**Computed elastic constant C33, transverse speed of sound and elastic constant C11 of selected crystals of space group P4/mmm**

This table holds calculated elastic constant C33, transverse speed of sound and elastic constant C11 for 11 crystals of space group P4/mmm. The calculations were done in VASP 6.6.1 at the BEEF-vdW level.

```
crystal	C33 (GPa)	transverse speed of sound (km/s)	C11 (GPa)
TaPt	405.82	2.4	436.9
TaRh	375.13	2.4	383.6
TaPd	314.79	2.2	364.6
Hf3Pd5	238.55	2.0	194.9
AlGaIr2	234.61	2.0	272.0
In2Co	182.35	2.3	149.1
In2Rh	173.13	2.1	148.3
TiAl	170.24	4.3	201.5
Y2Sc2O	142.94	3.2	98.4
BaYSe2F	135.18	2.5	110.3
Ca6SiGeO2	121.08	4.1	121.4
```

If one sorts the crystals by elastic constant C33, the elastic constant C11 mostly increases along with it: a higher elastic constant C33 tends to come with a higher elastic constant C11. One exception is In2Co. Its elastic constant C33 is higher than that of TiAl (182.35 GPa against 170.24 GPa), and still its elastic constant C11, at 149.1 GPa, is lower than that of TiAl, at 201.5 GPa.

We also find the tendency broken for Y2Sc2O relative to Ca6SiGeO2. Even though the elastic constant C33 of Y2Sc2O is higher (142.94 GPa, against 121.08 GPa for Ca6SiGeO2), the computed elastic constant C11 of Y2Sc2O, 98.4 GPa, is lower than the 121.4 GPa obtained for Ca6SiGeO2. Averaged over the 3 crystals that contain tantalum, the elastic constant C11 is 395.0 GPa. The remaining crystals give a mean of 162.0 GPa. No crystal in the table exceeds the elastic constant C11 of TaPt, which is 436.9 GPa, and none falls below that of Y2Sc2O, which is 98.4 GPa.